## Table of work function and density of states near the Fermi level for films that contain titanium

This table gives the work function and density of states near the Fermi level of 9 films that contain titanium. The values come from LDA calculations run in CP2K. These calculations start from structures relaxed with PBE.

| crystal | crystal structure | film | work function (eV) | DOS within 0.2 eV of the Fermi level (states/eV per atom) |
|---|---|---|---|---|
| TiC(001) | rock salt | 8.7 Å | 4.857 | 0.2 |
| ZrTiSi2(100) | Pmn2_1 | 5.6 Å | 4.136 | 0.6 |
| TiNiGe2(100) | Pmn2_1 | 9.8 Å | 4.351 | 0.6 |
| TiSiGe(001) | P2/c | 12.1 Å | 4.779 | 0.6 |
| TiAl3(100) | I4/mmm | 11.5 Å | 4.426 | 0.6 |
| TiH2(111) | fluorite | 17.9 Å | 4.626 | 0.7 |
| Ti3Se4(0001) | P6_3/m | 7.1 Å | 4.785 | 0.9 |
| TiSi2(001) | Fddd | 6.4 Å | 4.051 | 0.9 |
| TiMo2(010) | Fmmm | 6.9 Å | 5.080 | 1.4 |

TiMo2(010) has the largest work function, with 5.080 eV. TiSi2(001) has the smallest, with 4.051 eV. Knowing the density of states near the Fermi level of a crystal here gives no clear hint about its work function. The 3 crystals that contain silicon have a mean work function of 4.322 eV. The other crystals have a mean of 4.688 eV.